Collected below are the minimum direct gap and electron affinity of 12 films with (11-20) faces, obtained from r2SCAN calculations carried out with GPAW. Geometries were taken from an earlier relaxation with PBE.

| crystal | crystal structure | film | minimum direct gap (eV) | electron affinity (eV) |
|---|---|---|---|---|
| GaAlAs2(11-20) | R3m | 10.2 Å | 1.383 | 4.3 |
| AlGaSbP(11-20) | R3m | 8.3 Å | 1.423 | 4.1 |
| LiGaS2(11-20) | R3m | 9.0 Å | 2.343 | 4.0 |
| AlP(11-20) | wurtzite | 7.8 Å | 2.255 | 3.9 |
| Ge(11-20) | R-3 | 7.5 Å, H-capped | 1.382 | 3.6 |
| Ge2PbTe3(11-20) | – | 13 Å, Pb at the surface | 0.678 | 3.6 |
| Si3Sn(11-20) | R3m | 8.1 Å, H-capped | 1.385 | 3.4 |
| Zn2SeS(11-20) | P3m1 | 5.9 Å | 2.947 | 3.4 |
| SiGe(11-20) | wurtzite | 9.9 Å, H-capped | 2.014 | 3.2 |
| Li3P(11-20) | P6_3/mmc | 10.6 Å | 1.302 | 3.0 |
| Mg3TeSeS(11-20) | P3m1 | 4.3 Å | 3.643 | 2.9 |
| BaCd2TeC(11-20) | P3m1 | 4.4 Å | 0.912 | 2.6 |

No crystal in the table exceeds GaAlAs2(11-20) in electron affinity (4.3 eV), and none falls below BaCd2TeC(11-20) (2.6 eV). Across these crystals, minimum direct gap and electron affinity appear to vary independently of one another. Of the crystals listed, 3 contain gallium. Their mean electron affinity is 4.1 eV, against 3.3 eV for the remainder.